This table gives 17 carbon vacancies and their defect formation energy and density of states near the Fermi level. All values come from PBEsol calculations run in VASP.

| crystal | crystal structure | defect | defect formation energy (eV) | DOS within 0.4 eV of the Fermi level (states/eV per atom) |
|---|---|---|---|---|
| Hf2CO | R-3m | C vacancy, cell of 27 atoms | 3.13 | 0.35 |
| TiNbC2 | R-3m | C vacancy, cell of 27 atoms | 0.32 | 0.28 |
| ScTaC2 | P6_3/mmc | C vacancy, cell of 31 atoms | 0.43 | 0.25 |
| Hf4TaC5 | I4/m | C vacancy (next to 4 Hf and 2 Ta), cell of 29 atoms | 1.08 | 0.19 |
| LaCo2C2 | I4/mmm | C vacancy, cell of 24 atoms | 0.71 | 0.48 |
| Hf2Ta3C5 | C2/m | C vacancy (next to 3 Hf and 3 Ta), cell of 29 atoms | 0.91 | 0.27 |
| Ti4CN3 | P-3m1 | C vacancy, cell of 31 atoms | 1.85 | 0.35 |
| SiGe2C | Cm | C vacancy (site 1 of 2), cell of 31 atoms | 0.50 | 0.19 |
| Ge7C | P-43m | C vacancy, cell of 31 atoms | -0.55 | 0.29 |
| Ga3InC3 | P-6m2 | C vacancy (5-fold site), cell of 27 atoms | -0.14 | 0.24 |
| Zr2SeC | R-3m | C vacancy, cell of 27 atoms | 3.18 | 0.46 |
| ZrTa4C5 | I4/m | C vacancy (next to 4 Ta and 2 Zr), cell of 29 atoms | 0.57 | 0.32 |
| Zr4C3N | Pm-3m | C vacancy, cell of 31 atoms | 1.21 | 0.23 |
| Hf2CN | R-3m | C vacancy, cell of 27 atoms | 1.99 | 0.25 |
| Zr2RuC | P6_3/mmc | C vacancy, cell of 31 atoms | 1.89 | 0.66 |
| Si5C | I-4m2 | C vacancy, cell of 29 atoms | 1.84 | 0.15 |
| TaV2MoC4 | C2/m | C vacancy (next to 1 Mo, 2 Ta and 3 V), cell of 31 atoms | -0.28 | 0.50 |

Of the crystals in the table, the C vacancy in Zr2RuC has the highest density of states near the Fermi level, at 0.66 states/eV per atom. The C vacancy in Si5C has the lowest, at 0.15 states/eV per atom. Knowing the defect formation energy of a crystal in this table says little about its density of states near the Fermi level. The mean density of states near the Fermi level is 0.42 states/eV per atom for the 4 crystals that contain zirconium. It is 0.29 states/eV per atom for the rest. Only neutral defects are considered. The pure elements serve as the source and sink of the exchanged atoms.